**Films that contain nickel: ionisation energy, mean nearest-neighbour distance and electron affinity**

The ionisation energy, mean nearest-neighbour distance and electron affinity given here for 19 films that contain nickel were obtained by calculation, using PBEsol as implemented in the unnamed plane-wave code.

<table>
<tr><th>crystal</th><th>crystal structure</th><th>film</th><th>ionisation energy (eV)</th><th>mean nearest-neighbour distance (Å)</th><th>electron affinity (eV)</th></tr>
<tr><td>BaNiF6(11-20)</td><td>R-3m</td><td>3.7 Å</td><td>8.03</td><td>1.901</td><td>6.72</td></tr>
<tr><td>MnNiF6(11-20)</td><td>R-3</td><td>4.9 Å</td><td>7.88</td><td>1.793</td><td>7.84</td></tr>
<tr><td>MgNiO3(0001)</td><td>R-3</td><td>18.0 Å</td><td>7.12</td><td>1.883</td><td>6.44</td></tr>
<tr><td>NbNiO4(001)</td><td>P2/c</td><td>5.0 Å</td><td>6.65</td><td>1.845</td><td>6.15</td></tr>
<tr><td>NiWO4(001)</td><td>P2/c</td><td>4.9 Å</td><td>6.38</td><td>1.799</td><td>6.33</td></tr>
<tr><td>Y2ZnNiO6(11-20)</td><td>R-3</td><td>8.1 Å</td><td>6.21</td><td>1.940</td><td>5.88</td></tr>
<tr><td>CsNiCl3(11-20)</td><td>P6_3/mmc</td><td>10.6 Å</td><td>5.20</td><td>2.557</td><td>4.83</td></tr>
<tr><td>NiP2(001)</td><td>Pa-3</td><td>5.4 Å</td><td>5.00</td><td>2.134</td><td>4.80</td></tr>
<tr><td>BaNiO3(11-20)</td><td>P6_3mc</td><td>11.2 Å</td><td>4.71</td><td>2.015</td><td>4.08</td></tr>
<tr><td>NiMoO4(110)</td><td>Cmcm</td><td>14.1 Å</td><td>4.53</td><td>1.788</td><td>4.50</td></tr>
<tr><td>TiNiGe(110)</td><td>–</td><td>8 Å, Ge at the surface</td><td>4.17</td><td>2.356</td><td>4.11</td></tr>
<tr><td>SrNiO3(10-10)</td><td>P6_3mc</td><td>18.5 Å</td><td>4.14</td><td>2.000</td><td>3.08</td></tr>
<tr><td>HfNiGe(110)</td><td>half-Heusler</td><td>12.3 Å</td><td>4.12</td><td>2.455</td><td>4.08</td></tr>
<tr><td>Ti2Ni2SiGe(110)</td><td>–</td><td>8 Å, Si at the surface</td><td>4.09</td><td>2.342</td><td>4.04</td></tr>
<tr><td>ScNiSb(110)</td><td>half-Heusler</td><td>14.9 Å</td><td>3.92</td><td>2.554</td><td>3.85</td></tr>
<tr><td>BaY2NiO5(100)</td><td>Immm</td><td>3.7 Å</td><td>3.56</td><td>2.149</td><td>2.56</td></tr>
<tr><td>LaNiBi(110)</td><td>half-Heusler</td><td>11.7 Å</td><td>3.44</td><td>2.696</td><td>3.38</td></tr>
<tr><td>Na2LiNi3O6(001)</td><td>P-1</td><td>6.2 Å</td><td>3.44</td><td>1.966</td><td>3.35</td></tr>
<tr><td>SrNiO2(001)</td><td>Cmcm</td><td>7.4 Å</td><td>3.39</td><td>2.001</td><td>3.18</td></tr>
</table>

The largest electron affinity in the table belongs to MnNiF6(11-20), at 7.84 eV. The smallest belongs to BaY2NiO5(100), at 2.56 eV. In most cases, a crystal whose electron affinity is larger also has an ionisation energy that is higher, although there are exceptions. Not every pair follows the trend. ScNiSb(110), whose electron affinity is larger than that of SrNiO3(10-10) (3.85 eV versus 3.08 eV), has an ionisation energy of 3.92 eV, which is lower than the 4.14 eV found for SrNiO3(10-10).